## Values of change in volume per atom and distance to the site's neighbours in point defects in crystals that contain tellurium

The table below lists the change in volume per atom and distance to the site's neighbours of 17 point defects in crystals that contain tellurium, all calculated with PBE+D3(BJ) in Quantum ESPRESSO.

| crystal | crystal structure | defect | change in volume (%) | mean distance to neighbours (Å) |
|---|---|---|---|---|
| SbTe | P-3m1 | I-doped, cell of 36 atoms | 0.797 | 3.3469 |
| Bi2Te2Se | R-3m | 14.3% Sb, −1% biaxial strain in the (0001) plane | 0.035 | 3.1116 |
| BiSb3Te4Se2 | P1 | Br-doped, cell of 30 atoms | 1.425 | 3.0803 |
| BiTe | P-3m1 | Sb-doped, cell of 36 atoms | -0.308 | 2.9869 |
| PbBi2Sb2Te7 | P3m1 | Mg-doped, cell of 36 atoms | -0.977 | 2.9765 |
| BiSbTe2S | R3m | 14.3% Pb | 0.138 | 2.8694 |
| BiSb3Te5S | R3m | Se-doped, cell of 40 atoms | -0.713 | 2.8339 |
| Bi3Te2Se | P3m1 | 12.5% S | -0.515 | 2.8124 |
| GaInTeSe | R3m | 14.3% Br | 1.756 | 2.7863 |
| HgTe | zinc blende | 25% Sb | -1.543 | 2.7495 |
| BiSb3Te6 | R3m | 16.7% P | -7.863 | 2.7233 |
| InTe | P6_3/mmc | As-doped, cell of 32 atoms | -1.719 | 2.6350 |
| Cd2HgTe2Se | P3m1 | 25% As | -4.087 | 2.6172 |
| GaIn3TeSe3 | P3m1 | 16.7% As | -0.682 | 2.6066 |
| Hg4TeSe2S | Amm2 | 25% Cu | -9.337 | 2.4545 |
| GaGeTe | R-3m | 12.5% As | -2.851 | 2.4540 |
| Ga4TeSe2S | P3m1 | 25% P | -1.992 | 2.3021 |

As a rule, though not a strict one, the change in volume per atom increases along with the distance to the site's neighbours. Compare Sb-doped BiTe and GaInTeSe with 14.3% Br. Sb-doped BiTe has the larger distance to the site's neighbours, 2.9869 Å against 2.7863 Å, yet the change in volume per atom of Sb-doped BiTe, at -0.308 %, is smaller than the 1.756 % of GaInTeSe with 14.3% Br. The distance to the site's neighbours ranges from 2.3021 Å for Ga4TeSe2S with 25% P to 3.3469 Å for I-doped SbTe.